For each of 9 cadmium-doped crystals that contain platinum, the distance to the site's neighbours, substitution energy and change in volume per atom were calculated with r2SCAN using the unnamed code and are given in the table below.

```
crystal   crystal structure                      defect  mean distance to neighbours (Å)  substitution energy (eV)  change in volume (%)
Al4CuPt3                 R3  Cd-doped, cell of 32 atoms                            2.744                     1.346                  1.87
AlPt2                  Pnma  Cd-doped, cell of 24 atoms                            2.774                     2.235                  1.80
PtN2                   Pa-3  Cd-doped, cell of 48 atoms                            2.207                     2.552                  1.61
AlPt3            Cu3Au type  Cd-doped, cell of 32 atoms                            2.818                     2.026                  1.16
GaPt5P               P4/mmm  Cd-doped, cell of 28 atoms                            2.843                     0.437                  1.04
Mg2TaPt3             P4/mmm  Cd-doped, cell of 24 atoms                            2.845                     0.909                  0.98
Pt2Bi3Sb                R-3  Cd-doped, cell of 24 atoms                            2.881                     1.056                  0.36
Ag3Pt            Cu3Au type  Cd-doped, cell of 32 atoms                            2.876                    -0.737                  0.31
In2Pt          antifluorite  Cd-doped, cell of 24 atoms                            2.808                     0.360                 -0.07
```

The change in volume per atom is largest for Cd-doped Al4CuPt3, at 1.87 %, and smallest for Cd-doped In2Pt, at -0.07 %. As a rule, the substitution energy is higher for the crystals whose change in volume per atom is larger. Compare Cd-doped Al4CuPt3 and Cd-doped PtN2. The change in volume per atom is 1.87 % for Cd-doped Al4CuPt3 and 1.61 % for Cd-doped PtN2, and the substitution energy is 1.346 eV for Cd-doped Al4CuPt3 and 2.552 eV for Cd-doped PtN2. The crystal with the larger change in volume per atom thus has the lower substitution energy, against the tendency. The 3 crystals that contain aluminium have a mean change in volume per atom of 1.61 %. The others average 0.71 %.

Each defect is neutral, and its energy is taken with respect to the pure elements as the source or sink of atoms.